## Data brief on crystals of three elements: band gap, mean nearest-neighbour distance and density

This brief covers 10 crystals of three elements. The band gap, mean nearest-neighbour distance and density in the table come from my TPSS calculations in VASP. I took the mean atomic mass from the formula, not from the calculations.

```
crystal           mean atomic mass (u)  band gap (eV)  mean nearest-neighbour distance (Å)  density (g/cm³)
WMo5C6 (Amm2)                       61            0.0                                 2.20             9.78
Hg2SeS (R-3m)                      128            0.0                                 2.81             9.35
CoRuSi2 (P4/mmm)                    54            0.0                                 2.44             7.81
Al2NiRu (Cmmm)                      53            0.0                                 2.52             7.02
AlInO3 (R3m)                        38            0.0                                 1.92             6.04
MgCd4Se5 (R3m)                      87            0.9                                 2.65             4.95
In2Si2O7 (C2/m)                     36            2.9                                 1.73             4.89
MgZn2S3 (P3m1)                      42            2.4                                 2.36             3.33
KLiTe (P4/nmm)                      58            2.7                                 3.10             3.13
Al3AsP2 (Imm2)                      36            1.5                                 2.39             2.80
```

Where the density is higher, the band gap is usually smaller. Compare In2Si2O7 with Al3AsP2: In2Si2O7 has the higher density (4.89 g/cm³ versus 2.80 g/cm³), but a band gap (2.9 eV) that is larger than that of Al3AsP2 (1.5 eV). For MgCd4Se5 and In2Si2O7, a near match in density (4.95 g/cm³, 4.89 g/cm³) comes with a clear gap in band gap (0.9 eV, 2.9 eV).